**Calculated formation energy and electronic permittivity of crystals of three elements**

The formation energy and electronic permittivity shown here for 9 crystals of three elements are calculated values. The unnamed code was used, with r2SCAN as the method.

| crystal | structure | formation energy (eV/atom) | electronic relative permittivity |
|---|---|---|---|
| HfSiC2 | P3m1 | -0.203 | 10.09 |
| AlCuTe2 | I-42d | -0.427 | 8.57 |
| MgGa2Te4 | I-4 | -0.599 | 7.57 |
| AgBiO2 | R-3m | -0.654 | 5.99 |
| Lu4SO5 | C2 | -3.495 | 4.37 |
| LaYO3 | C2/m | -3.736 | 4.29 |
| CsNaSe | half-Heusler | -1.081 | 3.51 |
| NaTaO3 | R-3 | -2.869 | 3.51 |
| Na2WO4 | spinel | -2.339 | 2.73 |

Crystals with a higher formation energy tend to have a higher electronic permittivity as well. This does not hold for every pair. Na2WO4 has a higher formation energy than LaYO3 (-2.339 eV/atom against -3.736 eV/atom), but a lower electronic permittivity (2.73 against 4.29).

The tendency is also broken by CsNaSe and Lu4SO5. With -1.081 eV/atom, the formation energy of CsNaSe is higher than the -3.495 eV/atom of Lu4SO5, whereas its electronic permittivity of 3.51 is lower than the 4.37 of Lu4SO5. Among the listed crystals, 3 contain sodium. Their mean electronic permittivity is 3.25, against 6.81 for the others. Among the listed crystals, the electronic permittivity is highest for HfSiC2, at 10.09, and lowest for Na2WO4, at 2.73.